Listed here are 7 films that contain iron with their maximum atomic spin moment and density of states near the Fermi level. I obtained every value from PBE calculations run in GPAW 26.7.0. Before these calculations, I relaxed all structures with PBEsol.

```
crystal         crystal structure                     film  max. spin moment of an atom (μB)  DOS within 0.2 eV of the Fermi level (states/eV per atom)
GaFe3(0001)              P6_3/mmc                    6.2 Å                               2.3                                                        1.0
FeGe(001)                   P2_13                    9.2 Å                               1.9                                                        1.0
MnGaFeBi(100)              Pmn2_1                    8.2 Å                               3.3                                                        0.7
Fe3Co5Mo2(110)                  –  10 Å, Mo at the surface                               2.6                                                        1.2
TiFeRh2(110)                    –   8 Å, Ti at the surface                               2.9                                                        1.0
FeRh(110)                       –   8 Å, Fe at the surface                               3.1                                                        0.8
Mn3FeAs2(100)                   –   7 Å, Fe at the surface                               3.2                                                        0.8
```

On the whole, the density of states near the Fermi level falls as the maximum atomic spin moment rises, though not for every pair. Fe3Co5Mo2(110) and FeGe(001) go against this: Fe3Co5Mo2(110) has the larger maximum atomic spin moment of the two (2.6 μB against 1.9 μB), yet its density of states near the Fermi level is higher (1.2 states/eV per atom against 1.0 states/eV per atom). The maximum atomic spin moment ranges from 1.9 μB for FeGe(001) to 3.3 μB for MnGaFeBi(100).